### Maximum zone-centre phonon frequency without LO shift, elastic constant C13, Poisson's ratio and transverse speed of sound for crystals that contain selenium

We calculated the maximum zone-centre phonon frequency without LO shift, elastic constant C13, Poisson's ratio and transverse speed of sound of 18 crystals that contain selenium with PET-OMAD-S, using UPET. The values are collected below.

```
crystal,structure,"max. phonon at Γ, no LO shift (cm⁻¹)",C13 (GPa),Poisson's ratio,transverse speed of sound (km/s)
NaYSe2,R-3m,214,20,0.234,2.35
Sr2CaSe3,P-3m1,227,31,0.241,2.53
SrMgSe2,P4/mmm,208,21,0.256,2.67
MgPb2Se3,P-3m1,226,38,0.271,1.93
Ba3GeSe4,P4/mmm,195,14,0.282,2.03
Zn3Be2Te3Se2,R3m,533,33,0.286,2.31
SnPb2Se3,P-3m1,142,40,0.297,1.70
MgSiSe3,R-3,396,39,0.298,2.61
TiZnCdSe4,I-4,328,21,0.316,1.58
BeCdSeS,R3m,577,42,0.317,2.39
MgCu2GeSe4,I-4,289,53,0.335,2.13
HgCdSe2,P-4m2,180,45,0.368,1.46
Mg2SeS,P-4m2,317,45,0.371,2.27
Cd4Se3S,P-4m2,255,48,0.371,1.65
GaAgSe2,I-42d,234,49,0.375,1.64
Hg5SeS4,I-4m2,261,51,0.387,1.33
MgHg3Se2S2,P3m1,291,38,0.393,1.34
Ga2Se3,R-3c,218,45,0.396,1.66
```

There is a general tendency for the elastic constant C13 to be higher in crystals where the Poisson's ratio is higher. An exception appears with MgHg3Se2S2, whose Poisson's ratio of 0.393 exceeds that of MgCu2GeSe4 (0.335). Its elastic constant C13, 38 GPa, is nevertheless lower than that of MgCu2GeSe4, 53 GPa. Calculations of this kind do not show whether all of these crystals can be made. Some exist only on paper.